Density and formation energy of crystals of two elements

Calculated values of density and formation energy are reported here for 17 crystals of two elements. They were obtained with VASP at the PBE level.

| crystal | structure | density (g/cm³) | formation energy (eV/atom) |
|---|---|---|---|
| W2Mo5 | C2/m | 12.63 | 0.00 |
| NbCo3 | P6_3/mmc | 9.37 | -0.19 |
| GdN | rock salt | 9.19 | -1.59 |
| MgPd3 | Cmmm | 9.14 | -0.45 |
| Ti3Pt | Pm-3n | 8.79 | -0.65 |
| Cu2Sn | I4/mmm | 8.44 | 0.08 |
| FeSb | P6/mmm | 8.05 | 0.12 |
| CaPb2 | P6_3/mmc | 7.66 | -0.31 |
| CsHg2 | cubic Laves | 7.60 | -0.22 |
| GeSb | P4/mmm | 6.32 | 0.23 |
| AgTe | wurtzite | 6.24 | 0.07 |
| Sn3N4 | P31c | 5.61 | 0.32 |
| CuP2 | P2_1/c | 4.26 | -0.14 |
| Rb3Bi | P6_3/mmc | 3.60 | -0.35 |
| Al5Cu | R-3c | 3.48 | 0.01 |
| SrF2 | rutile | 3.46 | -3.85 |
| Si7Sn | R3m | 2.96 | 0.09 |

The density and the formation energy do not appear to be correlated in any obvious way for these crystals.